Crystals of space group Pbam: formation energy, band gap and lattice parameter c

Calculations with PBEsol in the unnamed code provided the formation energy, band gap and lattice parameter c for the 11 crystals of space group Pbam in the following table. The column of mean atomic mass derives from the chemical formula rather than from the calculations. As is usual for PBEsol, the band gaps here are likely smaller than measured.

| crystal | formation energy (eV/atom) | band gap (eV) | mean atomic mass (u) | c (Å) |
|---|---|---|---|---|
| Nb2S5 | -0.6336 | 0.4 | 49 | 3.911 |
| Zn2SnO4 | -1.5541 | 1.3 | 45 | 3.265 |
| Nb2O5 | -2.6295 | 2.6 | 38 | 3.548 |
| Ca2PtO4 | -2.0838 | 1.0 | 48 | 3.218 |
| Ca2Cr2O5 | -2.3742 | 0.0 | 29 | 3.870 |
| Ca2Ir2O5 | -1.6300 | 0.0 | 61 | 3.913 |
| Zn2SiO4 | -1.9558 | 2.4 | 32 | 2.774 |
| Ca2Co2O5 | -1.8915 | 0.0 | 31 | 3.667 |
| Sc2Pt3Si2 | -1.2485 | 0.0 | 104 | 4.027 |
| Cd2SnO4 | -1.3898 | 0.5 | 58 | 3.199 |
| Ca2Mn2O5 | -2.3150 | 0.0 | 30 | 3.755 |

On the whole, the lattice parameter c runs against the band gap, with a larger band gap usually accompanied by a smaller lattice parameter c. One case against the tendency: Nb2S5, with a larger band gap than Ca2Co2O5 (0.4 eV against 0.0 eV), has a lattice parameter c of 3.911 Å, which is larger than the 3.667 Å of Ca2Co2O5. At 4.027 Å, the lattice parameter c of Sc2Pt3Si2 is the largest in the table, while Zn2SiO4 has the smallest, 2.774 Å.